The table gives band gap and mean nearest-neighbour distance for 14 crystals that contain caesium, calculated with r2SCAN in VASP.

```
crystal               structure  band gap (eV)  mean nearest-neighbour distance (Å)
CsPbI3                     Cmcm           2.77                               3.3750
CsPbI3                     Pnma           2.88                               3.3369
Cs3Ag3Bi2                 P-6m2           0.00                               3.2872
CsPb4As3                 P4/mmm           0.00                               3.1348
Cs2BaSnBr2Cl4            I4/mmm           3.61                               3.1018
Cs2SnPbCl6                Fm-3m           1.67                               3.0227
Cs4BrN                    P-43m           0.00                               2.9401
Cs3ScCl6                  Fm-3m           4.65                               2.8759
Cs2TeICl5                  I4mm           2.40                               2.8749
Cs2AlGaS4                    C2           3.80                               2.6193
Cs2PtBr3F3                 Fmm2           1.75                               2.4679
CsCu3S2                   P-3m1           1.79                               2.3955
CsAgO                      Cmcm           1.65                               2.3618
CsTiF3         cubic perovskite           0.00                               2.3358
```

No clear pattern links the band gap to the mean nearest-neighbour distance among these crystals. Mean band gap: 3.08 eV for the 4 crystals that contain chlorine, 1.46 eV for the rest.

Some of these crystals exist only on paper. Calculations of this sort do not show whether they can all be made.